# Films with (010) faces and their band gap, mean nearest-neighbour distance, electron affinity and surface energy

The table below lists the band gap, mean nearest-neighbour distance, electron affinity and surface energy of 8 films with (010) faces, all calculated with WC in SIESTA 5.4.2.

```
crystal,crystal structure,film,band gap (eV),mean nearest-neighbour distance (Å),electron affinity (eV),surface energy (J/m²)
Ta3N5(010),Cmcm,10.2 Å,1.304,1.947,4.7,1.65
Al3As2P(010),Imm2,17.9 Å,0.919,2.408,4.4,0.86
PbCO3(010),Pnma,10.3 Å,3.195,1.546,3.3,0.54
Cd4PbS5(010),C2/m,3.9 Å,1.859,2.501,3.5,0.49
ZnCu2GeSe2S2(010),Pmn2_1,13.2 Å,0.658,2.295,4.4,0.25
LiAg2Br3(010),Cmmm,8.4 Å,1.128,2.771,3.9,0.20
Sn2Sb2Se5(010),Cm,5.9 Å,1.051,2.674,3.7,0.18
KNa2Cl3(010),Immm,11.8 Å,5.203,2.860,1.0,0.15
```

The largest band gap in the table belongs to KNa2Cl3(010), at 5.203 eV, and the smallest to ZnCu2GeSe2S2(010), at 0.658 eV. If we compare the electron affinity with the band gap, the one generally rises as the other falls, though not in every case. The tendency does not always hold. For Ta3N5(010) the electron affinity is 4.7 eV, for Sn2Sb2Se5(010) it is 3.7 eV. The band gap of Ta3N5(010) is 1.304 eV, which is larger than the 1.051 eV of Sn2Sb2Se5(010).